# Films with (110) faces: band gap and ionisation energy

Below are the calculated band gap and ionisation energy of 14 films with (110) faces. The calculations used r2SCAN as implemented in VASP 6.6.1.

```
crystal       crystal structure                    film  band gap (eV)  ionisation energy (eV)
LiCl(110)             rock salt                   7.2 Å           5.97                    7.14
KCl(110)              CsCl type                   7.9 Å           5.00                    5.81
SiO2(110)                rutile                  14.8 Å           4.71                    8.26
ThCl4(110)             I4_1/amd                   9.0 Å           4.13                    8.54
LuVO4(110)             I4_1/amd                   7.5 Å           3.01                    7.88
CuI(110)            zinc blende                  14.8 Å           1.94                    4.82
CdSe(110)                     –  9 Å, Se at the surface           1.78                    6.04
GaCuS2(110)               I-42d                  11.3 Å           1.71                    5.49
AlP(110)            zinc blende                  11.6 Å           1.62                    5.97
SiGe(110)           zinc blende         9.8 Å, H-capped           1.31                    4.63
InAs(110)           zinc blende                   8.6 Å           1.16                    5.14
MgTe(110)             rock salt                  12.5 Å           1.05                    4.98
BeSnAs2(110)              I-42d                  11.9 Å           0.59                    5.14
GaSb(110)           zinc blende                   6.5 Å           0.25                    4.80
```

Among these crystals, LiCl(110) has the largest band gap, 5.97 eV, and GaSb(110) has the smallest, 0.25 eV. Crystals with a higher ionisation energy tend to have a larger band gap as well, though not in every case.

The tendency does not hold for ThCl4(110) and LiCl(110). Although the ionisation energy of ThCl4(110) is higher (8.54 eV compared with 7.14 eV), its band gap of 4.13 eV is smaller than the 5.97 eV of LiCl(110). Separating the table into crystals that contain chlorine and those that do not gives mean band gaps of 5.03 eV for the 3 in the first group and 1.74 eV for the rest.